**Comparing density of states near the Fermi level and volume per atom across crystals of space group P-4m2**

We calculated density of states near the Fermi level and volume per atom for 9 crystals of space group P-4m2. The method was LDA and the program was GPAW 26.7.0. The results are collected in the table below.

| crystal | DOS within 0.2 eV of the Fermi level (states/eV per atom) | volume per atom (Å³) |
|---|---|---|
| RbScCuN2 | 0.687 | 17.49 |
| CdGeBi2 | 0.523 | 26.49 |
| GaSbP2 | 0.504 | 23.84 |
| Cu3PdAs2 | 0.344 | 13.96 |
| SiPb3 | 0.231 | 33.78 |
| Ge3Pb | 0.106 | 26.15 |
| SiGe2Pb | 0.085 | 25.15 |
| SiGe2C | 0.067 | 16.02 |
| Ge3Sn | 0.050 | 24.95 |

We find no clear trend connecting density of states near the Fermi level and volume per atom for these crystals. For the density of states near the Fermi level, the two ends of the range are RbScCuN2 and Ge3Sn. RbScCuN2 sits at the top with 0.687 states/eV per atom, and Ge3Sn sits at the bottom with 0.050 states/eV per atom.